The table below lists the degree of spin polarisation near the Fermi level, maximum atomic spin moment and density of states near the Fermi level of 13 crystals that contain oxygen, as calculated with PBEsol in CP2K. Prior to these calculations, all structures were relaxed with r2SCAN.

```
crystal                   degree of spin polarisation (%)  max. spin moment of an atom (μB)  DOS within 0.2 eV of the Fermi level (states/eV per atom)
LaMgTiO4 (I4mm)                                     87.54                              1.04                                                      0.200
Sr2HfRuO6 (C2/m)                                    96.52                              1.44                                                      0.273
Sr2VO4 (I4/mmm)                                     85.22                              0.86                                                      0.323
SrVO3 (cubic perovskite)                            12.61                              0.28                                                      0.324
HfVO4 (P4/mmm)                                     100.00                              1.25                                                      0.371
BaSrCo2O6 (P-6m2)                                   98.44                              0.80                                                      0.445
Ba2CoMoO6 (Fm-3m)                                  100.00                              2.69                                                      0.448
LaTiO3 (P3m1)                                       97.90                              1.05                                                      0.456
HfVO4 (Cmmm)                                       100.00                              1.15                                                      0.476
BaNi3O4 (Cmmm)                                      80.23                              1.03                                                      0.502
TiVO4 (I-4m2)                                       93.71                              1.07                                                      0.509
VHO2 (Cmcm)                                        100.00                              2.09                                                      0.610
SrNi2O3 (Cmmm)                                      39.08                              0.34                                                      0.642
```

The data indicate that degree of spin polarisation near the Fermi level and maximum atomic spin moment tend to increase together. A higher degree of spin polarisation near the Fermi level is mostly accompanied by a larger maximum atomic spin moment. The tendency is not followed by BaSrCo2O6 and LaMgTiO4. Here BaSrCo2O6 has the higher degree of spin polarisation near the Fermi level, 98.44 % compared with 87.54 %, while its maximum atomic spin moment of 0.80 μB is smaller than the value of 1.04 μB for LaMgTiO4. The degree of spin polarisation near the Fermi level is nearly the same for BaSrCo2O6 and Ba2CoMoO6 (98.44 % and 100.00 %), but their maximum atomic spin moments differ clearly, at 0.80 μB and 2.69 μB. The 5 crystals that contain strontium have a mean degree of spin polarisation near the Fermi level of 66.37 %, compared with 94.92 % for the remaining crystals.